# Calculated elastic constant C44 and density of crystals of four elements

This table holds elastic constant C44 and density of 13 crystals of four elements, all worked out by calculation in UPET with PET-OMat-S.

| crystal | structure | C44 (GPa) | density (g/cm³) |
|---|---|---|---|
| Ta2CrCN2 | P-6m2 | 140.12 | 12.214 |
| ZrNb4CrN6 | P3m1 | 124.58 | 7.649 |
| NbAlWC | P-3m1 | 122.37 | 9.246 |
| Hf2TiCrN4 | P-3m1 | 112.46 | 9.753 |
| CoNi2W2Si4 | P3m1 | 87.27 | 8.547 |
| ZrHfAl2Au2 | P-62m | 86.34 | 10.672 |
| Mn3Ru3AsP2 | P-6 | 78.91 | 8.199 |
| NbWSi2C4 | P3m1 | 55.46 | 6.561 |
| AlGa2In2P5 | I-4m2 | 50.80 | 3.985 |
| MnGa2PbO6 | P-6m2 | 42.79 | 6.540 |
| LiY3Cd2Pd2 | R-3m | 19.58 | 6.117 |
| Ba2CuWSe6 | I4/m | 4.62 | 6.217 |
| NaLiAg2Te2 | P-3m1 | 1.42 | 5.633 |

Ta2CrCN2 has the highest elastic constant C44 in the table, at 140.12 GPa, and NaLiAg2Te2 the lowest, at 1.42 GPa. Crystals with a higher elastic constant C44 mostly have a higher density as well. ZrNb4CrN6 and ZrHfAl2Au2 are an exception. The elastic constant C44 of ZrNb4CrN6, 124.58 GPa, exceeds that of ZrHfAl2Au2, 86.34 GPa, yet the density of ZrNb4CrN6 is lower: 7.649 g/cm³ against 10.672 g/cm³. Likewise for AlGa2In2P5 and Ba2CuWSe6. The elastic constant C44 of AlGa2In2P5 is higher (50.80 GPa against 4.62 GPa), but its density is lower (3.985 g/cm³ against 6.217 g/cm³). Among the crystals, the 3 that contain chromium average 125.72 GPa in elastic constant C44. The others average 54.96 GPa.